Volumes per atom of crystals of space group P3m1

The table below lists the volumes per atom of 10 crystals of space group P3m1, which I calculated with PBE in VASP. The column with the mean atomic mass comes from the formula alone.

```
crystal,volume per atom (Å³),mean atomic mass (u)
BeCd4Te,24.35,97.7
Zn3CdTe4,31.20,102.4
WCl,21.69,109.6
ZnBe2Te5,27.13,90.2
Zn2N,14.52,48.3
Mg5SnN2,17.27,33.5
AlTlS3,23.06,65.5
Sn4AsSe,27.19,104.8
SiC2,9.00,17.4
Li3Al3Mo,16.49,28.2
```

Crystals with a larger volume per atom tend to have a higher mean atomic mass as well, though not in every case. Not every crystal fits. Compared with WCl, ZnBe2Te5 has a larger volume per atom (27.13 Å³ versus 21.69 Å³) but a lower mean atomic mass (90.2 u versus 109.6 u). Crystals that contain tellurium (3 of them) average 27.56 Å³ in volume per atom, while the remaining ones average 18.46 Å³.